Calculated maximum zone-centre phonon frequency without LO shift and mean nearest-neighbour distance of crystals of space group I-4

This table collects calculated maximum zone-centre phonon frequency without LO shift and mean nearest-neighbour distance for 11 crystals of space group I-4. The calculations were carried out in UPET with PET-OMat-S.

\begin{tabular}{lrr}
\hline
crystal & max. phonon at Γ, no LO shift (cm⁻¹) & mean nearest-neighbour distance (Å) \\
\hline
Hf2NbAlO8 & 781.44 & 1.9100 \\
LiIn2AgS4 & 336.04 & 2.4873 \\
Pd3P & 327.16 & 2.4150 \\
ZnAl2Se4 & 359.90 & 2.4356 \\
Zn4HgTe5 & 168.79 & 2.6987 \\
CdAgAuSiSe4 & 374.99 & 2.4579 \\
In2AgAuS4 & 293.77 & 2.5242 \\
BeAu2SnS4 & 486.79 & 2.2700 \\
Cu2ZnSnSe4 & 209.68 & 2.4639 \\
LiNiAsO4 & 763.53 & 1.8059 \\
Zn2GeSnAs4 & 243.53 & 2.5080 \\
\hline
\end{tabular}

The maximum zone-centre phonon frequency without LO shift ranges from 168.79 cm⁻¹ for Zn4HgTe5 up to 781.44 cm⁻¹ for Hf2NbAlO8. Broadly speaking, the maximum zone-centre phonon frequency without LO shift falls as the mean nearest-neighbour distance rises, though there are some exceptions. One exception concerns CdAgAuSiSe4 and Pd3P. The mean nearest-neighbour distance is larger for CdAgAuSiSe4 (2.4579 Å) than for Pd3P (2.4150 Å), while the maximum zone-centre phonon frequency without LO shift of CdAgAuSiSe4, at 374.99 cm⁻¹, is higher than that of Pd3P, at 327.16 cm⁻¹. If the table is split into the 4 crystals that contain zinc and the remainder, the mean maximum zone-centre phonon frequency without LO shift is 245.47 cm⁻¹ for the first group and 480.53 cm⁻¹ for the second.